Current results on change in volume per atom and distance to the site's neighbours for germanium-doped crystals

In this round I calculated change in volume per atom and distance to the site's neighbours for 10 germanium-doped crystals using GPAW 26.7.0 with PBE+D3(BJ), and I list the values here.

| crystal | crystal structure | defect | change in volume (%) | mean distance to neighbours (Å) |
|---|---|---|---|---|
| InBrO | Pmmn | Ge-doped, cell of 24 atoms | -0.8 | 2.02 |
| AlAsSe2S2 | P-4 | Ge-doped, cell of 24 atoms | -2.0 | 2.32 |
| GaS | P6_3/mmc | Ge-doped, +0.8% biaxial strain in the (0001) plane, cell of 32 atoms | 0.1 | 2.45 |
| Ga2SeS | P3m1 | Ge-doped, cell of 32 atoms | 0.6 | 2.47 |
| Ga4Se3S | P3m1 | Ge-doped, −2.4% biaxial strain in the (0001) plane, cell of 32 atoms | 0.1 | 2.52 |
| GaSe | P6_3mc | Ge-doped, cell of 48 atoms | 0.3 | 2.55 |
| GaInSe2 | P6_3mc | Ge-doped, −1.5% biaxial strain in the (0001) plane, cell of 32 atoms | -0.1 | 2.59 |
| InSe | P-6m2 | Ge-doped, +1.5% biaxial strain in the (0001) plane, cell of 32 atoms | -0.5 | 2.62 |
| Ga2TeSe | P-6m2 | Ge-doped, cell of 32 atoms | -0.4 | 2.62 |
| GaTlTeSe | P-6m2 | Ge-doped, cell of 32 atoms | 0.1 | 2.66 |

The change in volume per atom ranges from -2.0 % for Ge-doped AlAsSe2S2 to 0.6 % for Ge-doped Ga2SeS. In this table, the change in volume per atom and the distance to the site's neighbours show no clear connection. The mean change in volume per atom differs between the two groups, at 0.1 % for the 7 crystals that contain gallium and -1.1 % for all others.